The table lists 15 point defects in crystals that contain copper with their density of states near the Fermi level, change in volume per atom and distance to the site's neighbours. All values were calculated with PBEsol in the unnamed plane-wave code.

| crystal | crystal structure | defect | DOS within 0.4 eV of the Fermi level (states/eV per atom) | change in volume (%) | mean distance to neighbours (Å) |
|---|---|---|---|---|---|
| Ni3Cu3Sn2 | Pmm2 | Zn-doped, cell of 32 atoms | 0.5 | 0.7 | 2.6747 |
| CoCuPt2 | Pmmm | 12.5% Pd | 0.9 | −0.3 | 2.6489 |
| Co2Cu4Pt | R3m | 6.25% Ag, −3.6% biaxial strain in the (0001) plane | 0.8 | 1.0 | 2.5459 |
| MgCu2O3 | Pmmn | C-doped, cell of 48 atoms | 0.4 | 0.2 | 1.9280 |
| Ti2CuAuSi4 | P-4m2 | Ta-doped, cell of 32 atoms | 0.4 | 0.4 | 2.7873 |
| Al4CuPt3 | R3 | 25% Sn | 0.3 | 7.9 | 2.7463 |
| Cu | fcc | 1.85% Be | 0.3 | −0.4 | 2.4843 |
| Al2Cu | I4/mcm | 12.5% Nb | 0.4 | 3.9 | 2.6514 |
| Al2CuAg | P-6m2 | 25% In | 0.4 | 4.5 | 2.9086 |
| Hf2Cu | I4/mmm | Co-doped, −0.8% biaxial strain in the (001) plane, cell of 27 atoms | 0.6 | −0.7 | 2.8887 |
| Cu3AsS4 | I-42m | Sb-doped, cell of 32 atoms | 0.3 | 2.4 | 2.5456 |
| Al6Ni2CuPt | P3m1 | Cd-doped, cell of 30 atoms | 0.3 | 1.5 | 2.5735 |
| Cu3AsSe4 | I-42m | Ni-doped, cell of 32 atoms | 0.4 | −0.5 | 2.2724 |
| In5CuSe8 | F-43m | Cd-doped, cell of 28 atoms | 0.3 | −0.3 | 2.7579 |
| BaCu6As2 | P4/mmm | 12.5% Ge | 0.3 | 0.1 | 2.4381 |

No clear link between the distance to the site's neighbours and the change in volume per atom appears in these results. Of all crystals in the table, Al2CuAg with 25% In has the largest distance to the site's neighbours and C-doped MgCu2O3 the smallest. With almost equal distances to the site's neighbours (2.9086 Å and 2.8887 Å), Al2CuAg with 25% In and Co-doped Hf2Cu still differ clearly in change in volume per atom: 4.5 % against −0.7 %.